This table gives computed mean nearest-neighbour distance, Debye temperature, Poisson's ratio and shear modulus for 15 crystals that contain platinum. The calculations used MACE-MPA-0 as implemented in MACE 0.3.16.

\begin{tabular}{lrrrrr}
\hline
crystal & structure & mean nearest-neighbour distance (Å) & elastic Debye temperature (K) & Poisson's ratio & shear modulus (GPa) \\
\hline
PaPt3 & P6\_3/mmc & 2.87 & 231 & 0.37 & 61.2 \\
Zr2ZnPt & P4mm & 2.82 & 251 & 0.36 & 38.8 \\
PtIrWMo & Pmm2 & 2.74 & 387 & 0.30 & 152.1 \\
CoPd2Pt & Cm & 2.68 & 319 & 0.33 & 72.7 \\
CoPt & P4/mmm & 2.66 & 374 & 0.30 & 111.9 \\
Cu2AgPt & P4mm & 2.61 & 261 & 0.35 & 44.4 \\
PtSe2 & Pa-3 & 2.57 & 222 & 0.35 & 31.7 \\
Mn2Fe3Ni4Pt & P4mm & 2.54 & 391 & 0.29 & 70.2 \\
MnFeNi5Pt & Pmmm & 2.51 & 449 & 0.29 & 99.2 \\
Ti2NiPtGe2 & R3m & 2.48 & 342 & 0.33 & 56.4 \\
Pt4SiGe & C2/m & 2.47 & 200 & 0.40 & 34.2 \\
PtIr3Si2Ge2 & Pm & 2.45 & 332 & 0.32 & 80.5 \\
NiPdPt6Si8 & Pm & 2.41 & 338 & 0.33 & 67.4 \\
Ni2Pd3PtSi3 & Amm2 & 2.38 & 347 & 0.35 & 59.9 \\
Co2Pt2Si3Ge & Pm & 2.37 & 392 & 0.30 & 80.4 \\
\hline
\end{tabular}

Among these crystals, the shear modulus is highest for PtIrWMo (152.1 GPa). It is lowest for PtSe2 (31.7 GPa). Crystals with a higher Poisson's ratio tend to have a lower shear modulus. The trend is not strict. PaPt3 and Cu2AgPt form an exception. PaPt3 leads in Poisson's ratio, with 0.37 against 0.35. Its shear modulus is higher nonetheless, with 61.2 GPa against 44.4 GPa. The trend likewise fails for PtIr3Si2Ge2 and Mn2Fe3Ni4Pt. With 0.32 against 0.29, PtIr3Si2Ge2 has the higher Poisson's ratio. The shear modulus of PtIr3Si2Ge2 (80.5 GPa) is still higher than that of Mn2Fe3Ni4Pt (70.2 GPa).